Using the unnamed code with r2SCAN+D4, I obtained Debye temperature and effective electron mass for 8 crystals of three elements. These are listed in the table.

| crystal | structure | elastic Debye temperature (K) | electron mass (mₑ) |
|---|---|---|---|
| AlGaS3 | R3c | 463.58 | 0.504 |
| CaMg2As2 | P-3m1 | 401.96 | 0.388 |
| H4NF | P6_3mc | 339.26 | 0.633 |
| CaMg2Sb2 | P-3m1 | 301.29 | 0.314 |
| Na3SI | Pm-3m | 240.98 | 0.301 |
| K4Br3Cl | Im-3m | 206.51 | 0.357 |
| Cu3AgBr4 | P-43m | 114.11 | 0.191 |
| CuAg3Br4 | P-43m | 63.65 | 0.210 |

I find the highest Debye temperature for AlGaS3 (463.58 K) and the lowest for CuAg3Br4 (63.65 K). On the whole, a larger effective electron mass goes with a higher Debye temperature in this table. H4NF and AlGaS3 are an exception. H4NF has the larger effective electron mass (0.633 mₑ against 0.504 mₑ). Yet its Debye temperature is lower, at 339.26 K against 463.58 K. The 3 crystals that contain bromine have a mean Debye temperature of 128.09 K. The others have a mean of 349.41 K.